**The net spin moment per atom, mean nearest-neighbour distance and density of crystals that contain zinc from calculation**

Calculations with PBEsol in VASP gave the net spin moment per atom, mean nearest-neighbour distance and density for 9 crystals that contain zinc, which are tabulated below.

\begin{tabular}{lrrrr}
\hline
crystal & structure & net moment per atom (μB) & mean nearest-neighbour distance (Å) & density (g/cm³) \\
\hline
ZnCu2SiO4 & P-3m1 & 0.03 & 1.8507 & 5.545 \\
Zn5CuO6 & P3m1 & 0.03 & 1.9624 & 5.729 \\
Mg3Zn2CuO6 & Cm & 0.08 & 1.9580 & 4.275 \\
MnZn13 & C2/m & 0.10 & 2.5352 & 7.656 \\
ZnFe2Co3O8 & Imm2 & 0.36 & 1.9060 & 6.173 \\
Mn2Zn3Ni & P4/mmm & 0.93 & 2.5475 & 8.180 \\
EuZnCdP2 & P3m1 & 1.40 & 2.6033 & 6.340 \\
Mn3Zn2Cd & Cmmm & 1.53 & 2.6370 & 8.024 \\
Eu2ZnCd & P4/mmm & 3.50 & 3.2008 & 7.689 \\
\hline
\end{tabular}

The density ranged from 4.275 g/cm³ for Mg3Zn2CuO6 to 8.180 g/cm³ for Mn2Zn3Ni. Crystals with a higher density mostly showed a larger mean nearest-neighbour distance as well.

One deviation concerned Mn2Zn3Ni and Eu2ZnCd. Although Mn2Zn3Ni had the higher density, with 8.180 g/cm³ against 7.689 g/cm³, its mean nearest-neighbour distance (2.5475 Å) was smaller than that of Eu2ZnCd (3.2008 Å). The crystals MnZn13 and Eu2ZnCd had nearly the same density (7.656 g/cm³ and 7.689 g/cm³) but clearly different values of mean nearest-neighbour distance (2.5352 Å and 3.2008 Å).